Crystals of four elements: volume per atom and density

Using SevenNet-0 in SevenNet, we obtained the volume per atom and density of 8 crystals of four elements. The table shows them. The mean atomic mass follows directly from the composition. It is not computed.

```
crystal	volume per atom (Å³)	mean atomic mass (u)	density (g/cm³)
NiIrSiGe (Pmm2)	13.75	87.9	10.6
NiPt2RuSi4 (Pm)	14.14	82.8	9.7
Zr2HfCN2 (Imm2)	12.42	66.8	8.9
V2Fe2BiSb (P-4m2)	17.04	90.7	8.8
ZnCd2HgO4 (P3m1)	16.13	69.3	7.1
Na2TaSbO6 (P2_1/c)	11.94	44.5	6.2
Ba3Sr3Pb2O2 (P-4m2)	31.58	112.1	5.9
LiTiFeO4 (Imm2)	10.44	24.9	4.0
```

The volume per atom ranges from 10.44 Å³ for LiTiFeO4 to 31.58 Å³ for Ba3Sr3Pb2O2. Crystals with a higher mean atomic mass tend to have a larger volume per atom. Compare NiIrSiGe with ZnCd2HgO4. The mean atomic mass of NiIrSiGe is higher, at 87.9 u against 69.3 u. But its volume per atom is smaller, at 13.75 Å³ against 16.13 Å³.

Some of these crystals exist only on paper. The calculations do not show whether all of them can be made.